# Band gap and formation energy for a set of crystals that contain cadmium

Below you will find 14 crystals that contain cadmium, together with their band gap and formation energy. These numbers were calculated using VASP and r2SCAN-L. Unlike the other columns, the mean atomic mass is simply worked out from the formula of each crystal.

```
crystal,band gap (eV),formation energy (eV/atom),mean atomic mass (u)
Zn4CdSe3S2 (I-4m2),1.52,-0.8159,67
Ga2CdSiAs4 (I-42m),0.56,-0.2795,72
Ga2CdPbAs4 (I-42m),0.00,-0.2014,95
ZnAlCdAgS4 (I-4),1.86,-0.8826,55
CdGeP2 (I-42d),0.99,-0.1487,62
Mg4CdSe3S2 (I-4m2),2.45,-1.3245,51
CdAg2GeTe4 (I-42m),0.00,-0.1920,114
Sc2CdO4 (R3m),2.40,-2.9154,38
Ga2CdGeAs4 (I-42m),0.20,-0.2600,78
Cd3TeS2 (P3m1),0.19,-0.6572,88
AlCd2AgS4 (I-42m),1.56,-0.8453,61
Cd8Cu3Pt (Pm-3m),0.00,0.0054,107
Cd8CuPt3 (Pm-3m),0.00,-0.1847,129
CdCuAgGeTe4 (I-4),0.00,-0.2033,108
```

Splitting the table in two is useful here: the 3 crystals that contain copper average 0.00 eV in band gap, and the others average 1.07 eV. As a rule, crystals with a larger band gap have a lower mean atomic mass, though there are exceptions. Compared with CdGeP2, Zn4CdSe3S2 has the larger band gap (1.52 eV against 0.99 eV), yet its mean atomic mass of 67 u is higher than the 62 u of CdGeP2.